## Density of states near the Fermi level, distance to the site's neighbours and change in volume per atom computed for point defects in crystals that contain tungsten

Calculated density of states near the Fermi level, distance to the site's neighbours and change in volume per atom of 12 point defects in crystals that contain tungsten (PBEsol, VASP 6.6.1).

| crystal | crystal structure | defect | DOS within 0.4 eV of the Fermi level (states/eV per atom) | mean distance to neighbours (Å) | change in volume (%) |
|---|---|---|---|---|---|
| Ta5W4Mo | P4/mmm | Hf-doped, cell of 40 atoms | 0.777 | 2.80 | 0.344 |
| WSiGe | Amm2 | 25% Mn | 0.284 | 2.63 | −2.263 |
| Cu5W | P6_322 | 25% Nb | 0.640 | 2.61 | 0.694 |
| TiW3C2N2 | P3m1 | Si-doped, cell of 32 atoms | 0.347 | 2.31 | 3.062 |
| HfNbWC3 | P3m1 | 8.33% N | 0.322 | 2.30 | −0.111 |
| HfWO4 | Cmmm | In-doped, cell of 24 atoms | 0.451 | 2.18 | 1.730 |
| WMoN2 | Pmc2_1 | 12.5% Ta | 0.409 | 2.18 | 0.261 |
| WP2 | Cmc2_1 | S-doped, cell of 36 atoms | 0.185 | 2.16 | −0.009 |
| WMo6C7 | P-6m2 | 5.56% V | 0.244 | 2.16 | −0.512 |
| WMoN | I4_1md | 25% B | 0.481 | 2.13 | 1.631 |
| V3WC4 | Pm-3m | 25% B | 0.523 | 2.11 | 1.663 |
| WB2 | P6_3/mmc | C-doped, cell of 24 atoms | 0.159 | 1.75 | −0.936 |

The largest change in volume per atom belongs to Si-doped TiW3C2N2, at 3.062 %. The smallest change in volume per atom belongs to WSiGe with 25% Mn, at −2.263 %. Crystals with a higher density of states near the Fermi level mostly have a larger change in volume per atom.

Hf-doped Ta5W4Mo is an exception: its density of states near the Fermi level is higher than that of Si-doped TiW3C2N2 (0.777 states/eV per atom against 0.347 states/eV per atom), yet its change in volume per atom is smaller (0.344 % against 3.062 %). The mean change in volume per atom is 1.651 % among the 3 crystals that contain nitrogen and 0.067 % among the others.